### Crystals of space group Pm-3m compared by volume per atom and density

For 6 crystals of space group Pm-3m, the table gives volume per atom and density as calculated with r2SCAN in the unnamed code. Only the formula is needed for the mean atomic mass, so this column is not a calculated result.

| crystal | volume per atom (Å³) | density (g/cm³) | mean atomic mass (u) |
|---|---|---|---|
| La4SeS3 | 26.29 | 5.8 | 91.35 |
| Cd4SO3 | 14.87 | 7.4 | 66.21 |
| La3YO | 28.01 | 6.2 | 104.33 |
| SiB6 | 10.06 | 2.2 | 13.28 |
| Co3InN | 11.16 | 9.1 | 61.13 |
| Ge | 19.24 | 6.3 | 72.63 |

In this table the mean atomic mass and the density show no clear relation. Looking at the density alone, the range runs from 2.2 g/cm³ for SiB6 to 9.1 g/cm³ for Co3InN.